# Data for crystals with the half-Heusler structure: calculated minimum direct gaps

This table collects calculated minimum direct gaps for 10 crystals with the half-Heusler structure. The method throughout is LDA, and the program is Elk 10.4.9. All structures were first relaxed with PBEsol. Only then were the listed properties calculated, with a different method. The mean atomic mass is given from the formula of each crystal. No calculation of the structure enters it.

| crystal | minimum direct gap (eV) | mean atomic mass (u) |
|---|---|---|
| CaHF | 4.8 | 20 |
| KAlSi | 0.2 | 31 |
| SrHF | 4.4 | 36 |
| VFeP | 1.0 | 46 |
| TiNiGe | 1.3 | 60 |
| TiCoAs | 2.1 | 61 |
| VFeSb | 0.9 | 76 |
| TiPtSi | 1.7 | 90 |
| ZrPtSi | 1.8 | 105 |
| HfPtSi | 2.1 | 134 |

The minimum direct gap ranges from 0.2 eV for KAlSi to 4.8 eV for CaHF. Sorting the table by the mean atomic mass leaves the minimum direct gap without any clear pattern. Consider TiPtSi 1.7 eV, ZrPtSi 1.8 eV, HfPtSi 2.1 eV. Here one element moves down its group while the rest stay the same, and the minimum direct gap increases each time.